Volume per atom, density and formation energy in crystals of space group Pmn2_1

Below you find the volume per atom, density and formation energy of 7 crystals of space group Pmn2_1. None of these values were measured. They were calculated with PBE in GPAW 26.7.0.

| crystal | volume per atom (Å³) | density (g/cm³) | formation energy (eV/atom) |
|---|---|---|---|
| TiGeO4 | 10.246 | 4.98 | -2.30 |
| Sc2Ru2SiGe | 16.573 | 6.56 | -0.79 |
| PdRuSi2 | 14.234 | 7.69 | -0.60 |
| NiPtGe2 | 15.398 | 10.76 | -0.38 |
| RuTeSe | 20.943 | 8.13 | -0.36 |
| Ga6BiSbAs4 | 26.439 | 5.49 | -0.22 |
| InCu2Sb | 18.952 | 7.97 | 0.05 |

The formation energy is highest for InCu2Sb. Its value is 0.05 eV/atom. The formation energy is lowest for TiGeO4. Its value is -2.30 eV/atom. The formation energy and the volume per atom tend to move together. Where the formation energy is higher, the volume per atom is usually larger too. A few crystals may not follow this. The trend has exceptions, and PdRuSi2 and Sc2Ru2SiGe are one example. PdRuSi2 has a higher formation energy than Sc2Ru2SiGe (-0.60 eV/atom versus -0.79 eV/atom). Still, the volume per atom of PdRuSi2 is smaller (14.234 Å³ versus 16.573 Å³). Now split the table into two groups. 3 crystals contain germanium. Their mean formation energy is -1.16 eV/atom. The remaining crystals have a mean formation energy of -0.28 eV/atom.